**Calculated formation energy and band gap for crystals of space group Cm**

The table lists the formation energy and band gap of 14 crystals of space group Cm. All values were calculated with rev-vdW-DF2 in VASP. Not every crystal here has been made. Calculations of this kind cannot tell which ones can be.

<table>
<tr><th>crystal</th><th>formation energy (eV/atom)</th><th>band gap (eV)</th></tr>
<tr><td>TiW3Si5</td><td>−0.273</td><td>0.00</td></tr>
<tr><td>ZrHf2Te5S</td><td>−0.976</td><td>0.00</td></tr>
<tr><td>Cu2GeSnO4</td><td>−0.903</td><td>0.00</td></tr>
<tr><td>Ni2P2Te3S3</td><td>−0.140</td><td>0.00</td></tr>
<tr><td>NbW3Se4S4</td><td>−0.827</td><td>0.00</td></tr>
<tr><td>In8Te2Se3S3</td><td>−0.456</td><td>0.21</td></tr>
<tr><td>Ga3InTe2SeS</td><td>−0.392</td><td>0.25</td></tr>
<tr><td>Si3C5</td><td>0.630</td><td>0.32</td></tr>
<tr><td>Mo4Te4Se3S</td><td>−0.490</td><td>0.52</td></tr>
<tr><td>Ge4Se3S</td><td>−0.286</td><td>0.72</td></tr>
<tr><td>WMo2Se6</td><td>−0.638</td><td>0.86</td></tr>
<tr><td>Sn2SeS3</td><td>−0.464</td><td>0.89</td></tr>
<tr><td>BiSbS4</td><td>−0.383</td><td>0.92</td></tr>
<tr><td>Bi3SbS8</td><td>−0.402</td><td>1.00</td></tr>
</table>

In this table the formation energy and the band gap show no clear relation. A close formation energy does not imply a close band gap. For In8Te2Se3S3 the values are −0.456 eV/atom and 0.21 eV. For Sn2SeS3 they are −0.464 eV/atom and 0.89 eV. Si3C5 has the highest formation energy in the table, 0.630 eV/atom. ZrHf2Te5S has the lowest formation energy, −0.976 eV/atom.